### Computed defect formation energy and maximum shift of a host atom for a set of point defects in crystals that contain carbon

For 12 point defects in crystals that contain carbon, the defect formation energy and maximum shift of a host atom were calculated with PBEsol using the unnamed plane-wave code, and the results are collected in the table below.

```
crystal	crystal structure	defect	defect formation energy (eV)	max. shift of a host atom (Å)
Hf3TiC4	C2/m	Hf-on-Ti antisite, cell of 32 atoms	-0.339	0.0
Al2TeC	R3m	H interstitial, cell of 65 atoms	-0.260	0.8
TiWSi3C5	P3m1	C vacancy (next to 1 Si and 3 Ti), cell of 39 atoms	1.254	0.2
Y2CS	R-3m	S interstitial, cell of 29 atoms	1.425	1.2
HfSi7C8	Pm	C vacancy (site 7 of 8), cell of 31 atoms	1.678	0.4
Ge2Sn3C	P3m1	Sn vacancy (next to 1 C), cell of 23 atoms	1.802	0.7
NbW2CN2	C2	W-on-Nb antisite, cell of 24 atoms	1.809	0.0
GeC3	P-4m2	Li interstitial, cell of 33 atoms	3.529	0.1
Si3SnC4	P3m1	Sn vacancy, −1.5% biaxial strain in the (0001) plane, cell of 31 atoms	3.849	0.2
ZrHf2TiC2N2	P4/mmm	Ti vacancy, cell of 31 atoms	4.742	0.2
HC2N3	Cmc2_1	N interstitial, cell of 49 atoms	6.895	0.8
ZrHf4C5	C2/m	Hf interstitial, cell of 31 atoms	10.515	0.5
```

Within this set, knowing the maximum shift of a host atom of a crystal says little about its defect formation energy. Each defect is neutral, and its energy assumes that atoms are exchanged with the pure elements.